**Table: change in volume per atom, distance to the site's neighbours and substitution energy of point defects in crystals that contain copper**

Each row of the table is one of 17 point defects in crystals that contain copper. The columns hold change in volume per atom, distance to the site's neighbours and substitution energy, and these were computed in the unnamed plane-wave code with PBEsol.

```
crystal     crystal structure                      defect  change in volume (%)  mean distance to neighbours (Å)  substitution energy (eV)
GaCuSe2                 I-42d  Be-doped, cell of 40 atoms                  −1.7                            2.245                     −0.01
KCuH3                  I4/mcm   Y-doped, cell of 40 atoms                  −1.4                            2.402                     −2.53
CuSn                NiAs type  Fe-doped, cell of 32 atoms                  −0.8                            2.583                      0.50
CuRh2Se4               spinel  As-doped, cell of 28 atoms                  −0.7                            2.392                      0.28
GaCuHg2Se4                I-4  Zn-doped, cell of 40 atoms                  −0.3                            2.438                      0.39
ZnCu2GeSe4              I-42m  As-doped, cell of 32 atoms                  −0.2                            2.367                      0.85
Cu2ZnSnSe4                I-4  Lu-doped, cell of 32 atoms                   0.3                            2.649                     −2.26
NiCuS2                   P3m1  Mn-doped, cell of 36 atoms                   0.6                            2.269                     −0.23
Cu2Sb                  P4/nmm  Pb-doped, cell of 24 atoms                   0.7                            2.808                      0.47
Cu2PS4                  I-42m  Sb-doped, cell of 56 atoms                   1.0                            2.380                      1.09
ZnCu2SiSe4                I-4  Ga-doped, cell of 32 atoms                   1.3                            2.491                      1.21
TiAlCu2               Heusler  Sn-doped, cell of 32 atoms                   1.5                            2.683                      0.75
LaGa3Cu                  I4mm  Ag-doped, cell of 25 atoms                   1.7                            2.544                      0.28
AlCu                     C2/m  Sn-doped, cell of 30 atoms                   2.1                            2.772                      1.25
ZnCu7                    P2/m  Cd-doped, cell of 32 atoms                   2.3                            2.633                      0.65
CaCu2O3                  Pmmn  Cl-doped, cell of 48 atoms                   2.4                            2.107                      2.00
ScGaCu2O4               P-3m1  Hg-doped, cell of 32 atoms                   4.3                            2.272                      4.53
```

Most crystals with a higher substitution energy also have a larger change in volume per atom. This is a tendency, not a strict rule. As-doped ZnCu2GeSe4 and Ag-doped LaGa3Cu go against this tendency. As-doped ZnCu2GeSe4 has the higher substitution energy of the two (0.85 eV and 0.28 eV), but its change in volume per atom of −0.2 % is smaller than that of Ag-doped LaGa3Cu, which is 1.7 %.

The defects are neutral. Their energies are for atoms exchanged with the pure elements.